## Crystals of space group P3m1 that contain selenium: calculated minimum direct gaps

The minimum direct gaps reported here for 11 crystals of space group P3m1 that contain selenium are calculated values. I obtained them with HSE06@PBE, as implemented in GPAW 26.7.0, and list them in the table. I took the crystal structures from earlier relaxations performed with PBE. I obtained the mean atomic mass from the chemical formula alone, not from the calculations.

| crystal | minimum direct gap (eV) | mean atomic mass (u) |
|---|---|---|
| Mg3Cd3Se2S4 | 2.1 | 58.0 |
| Mg2Zn4SeS5 | 2.8 | 45.8 |
| Zn8Te3SeS4 | 1.3 | 69.6 |
| Mg2Cd2TeSe3 | 1.6 | 79.7 |
| Zn4Hg4SeS7 | 1.0 | 85.5 |
| Mg2Hg4SeS5 | 1.0 | 90.9 |
| Mg3Se2S | 3.5 | 43.8 |
| Mg2Pb4SeS5 | 2.2 | 93.1 |
| Zn5CdSeS5 | 2.2 | 56.5 |
| ZnBeSe2 | 3.1 | 58.1 |
| Mg2Cd4SeS5 | 2.3 | 61.5 |

I observe a general tendency for the mean atomic mass to be lower in crystals whose minimum direct gap is larger, with some exceptions. The trend breaks down for Mg2Pb4SeS5 relative to Zn8Te3SeS4. Its minimum direct gap is larger, at 2.2 eV against 1.3 eV, but its mean atomic mass is higher, at 93.1 u against 69.6 u. The series Mg2Zn4SeS5 2.8 eV, Mg2Cd4SeS5 2.3 eV, Mg2Hg4SeS5 1.0 eV differs only in one element, taken down a group, and the minimum direct gap falls monotonically along it.

Whether all of these crystals can be prepared is not addressed by calculations of this type, and several of them have so far been proposed only on paper.